Poisson's ratio, volume per atom and elastic constant C33 in crystals that contain niobium, computed values

The table lists Poisson's ratio, volume per atom and elastic constant C33 for 11 crystals that contain niobium, all calculated at the PET-OMat-S level with UPET.

| crystal | structure | Poisson's ratio | volume per atom (Å³) | C33 (GPa) |
|---|---|---|---|---|
| Ta2Nb2VN5 | P-6m2 | 0.23 | 10.6 | 767.0 |
| Nb2V2Si4As3P | I4mm | 0.22 | 15.2 | 303.4 |
| Ta3Nb2VN6 | P-6 | 0.27 | 11.3 | 592.3 |
| Nb2Mo3 | R-3m | 0.34 | 16.7 | 289.1 |
| NbInNi2 | P4/mmm | 0.35 | 15.5 | 219.1 |
| Nb5C6 | P6_3/mcm | 0.28 | 12.2 | 369.2 |
| Nb8Ru | I4/mmm | 0.41 | 17.8 | 277.9 |
| Nb3Co3SiGe2 | P-62m | 0.30 | 14.1 | 261.4 |
| NbWMo2Si2C2 | P3m1 | 0.29 | 12.9 | 436.4 |
| TiNbCoRu | P4mm | 0.33 | 14.7 | 276.5 |
| Ta2NbVSi2 | P3m1 | 0.39 | 16.9 | 233.3 |

Of all entries, Nb8Ru has the highest Poisson's ratio (0.41) and Nb2V2Si4As3P the lowest (0.22). The Poisson's ratio mostly follows the volume per atom: the larger the one, the higher the other, with some exceptions. Compare Nb2V2Si4As3P with Nb5C6. The volume per atom of Nb2V2Si4As3P is 15.2 Å³, that of Nb5C6 12.2 Å³, and yet the Poisson's ratio of Nb2V2Si4As3P (0.22) is lower than that of Nb5C6 (0.28).